## Minimum direct gap and lattice parameter a of crystals of space group Pmmn

Below are 7 crystals of space group Pmmn with their minimum direct gap and lattice parameter a. All values were calculated with LDA using SIESTA.

\begin{tabular}{lrr}
\hline
crystal & minimum direct gap (eV) & a (Å) \\
\hline
WMoS4 & 1.42 & 3.131 \\
WMoSe4 & 1.15 & 3.269 \\
WMoTe4 & 0.80 & 3.502 \\
ZrBrN & 1.64 & 3.568 \\
ZrIN & 1.04 & 3.708 \\
MgPbS2 & 1.48 & 3.838 \\
CdPbS2 & 1.38 & 3.931 \\
\hline
\end{tabular}

Minimum direct gap ranges from 0.80 eV for WMoTe4 to 1.64 eV for ZrBrN. Lattice parameter a does not follow minimum direct gap in any clear way across these crystals. Down the group, minimum direct gap falls at each step: WMoS4 1.42 eV, WMoSe4 1.15 eV, WMoTe4 0.80 eV.